Crystals that contain oxygen: density, density of states near the Fermi level and volume per atom

For 11 crystals that contain oxygen I ran PBE calculations in SIESTA. The table gives the resulting density, density of states near the Fermi level and volume per atom.

```json
[
  {"crystal": "FeO", "structure": "rock salt", "density (g/cm³)": 5.9, "DOS within 0.2 eV of the Fermi level (states/eV per atom)": 0.666, "volume per atom (Å³)": 10.036},
  {"crystal": "TiNbO4", "structure": "Cmmm", "density (g/cm³)": 5.0, "DOS within 0.2 eV of the Fermi level (states/eV per atom)": 0.590, "volume per atom (Å³)": 11.386},
  {"crystal": "TaNbO4", "structure": "Cmmm", "density (g/cm³)": 7.8, "DOS within 0.2 eV of the Fermi level (states/eV per atom)": 0.510, "volume per atom (Å³)": 11.998},
  {"crystal": "Zn3CuO4", "structure": "Pm", "density (g/cm³)": 5.5, "DOS within 0.2 eV of the Fermi level (states/eV per atom)": 0.589, "volume per atom (Å³)": 12.219},
  {"crystal": "VWO5", "structure": "Amm2", "density (g/cm³)": 5.8, "DOS within 0.2 eV of the Fermi level (states/eV per atom)": 0.314, "volume per atom (Å³)": 12.772},
  {"crystal": "Sr2TiTaO6", "structure": "P4/mmm", "density (g/cm³)": 6.4, "DOS within 0.2 eV of the Fermi level (states/eV per atom)": 0.212, "volume per atom (Å³)": 12.893},
  {"crystal": "Ba2TiRuO6", "structure": "P4/mmm", "density (g/cm³)": 6.6, "DOS within 0.2 eV of the Fermi level (states/eV per atom)": 0.396, "volume per atom (Å³)": 13.085},
  {"crystal": "Ti2SnN2O", "structure": "I4mm", "density (g/cm³)": 5.3, "DOS within 0.2 eV of the Fermi level (states/eV per atom)": 0.360, "volume per atom (Å³)": 13.426},
  {"crystal": "Ca2HfNbO6", "structure": "P4/mmm", "density (g/cm³)": 5.5, "DOS within 0.2 eV of the Fermi level (states/eV per atom)": 0.241, "volume per atom (Å³)": 13.473},
  {"crystal": "LaSn2PbO6", "structure": "R32", "density (g/cm³)": 7.5, "DOS within 0.2 eV of the Fermi level (states/eV per atom)": 0.131, "volume per atom (Å³)": 15.088},
  {"crystal": "K2Zn2CO", "structure": "P-6m2", "density (g/cm³)": 3.5, "DOS within 0.2 eV of the Fermi level (states/eV per atom)": 0.290, "volume per atom (Å³)": 18.788}
]
```

The density of states near the Fermi level and the volume per atom tend to move in opposite directions here. Compare Ba2TiRuO6 and VWO5. The density of states near the Fermi level of Ba2TiRuO6 is higher (0.396 states/eV per atom against 0.314 states/eV per atom), but its volume per atom, 13.085 Å³, is larger than that of VWO5, 12.772 Å³.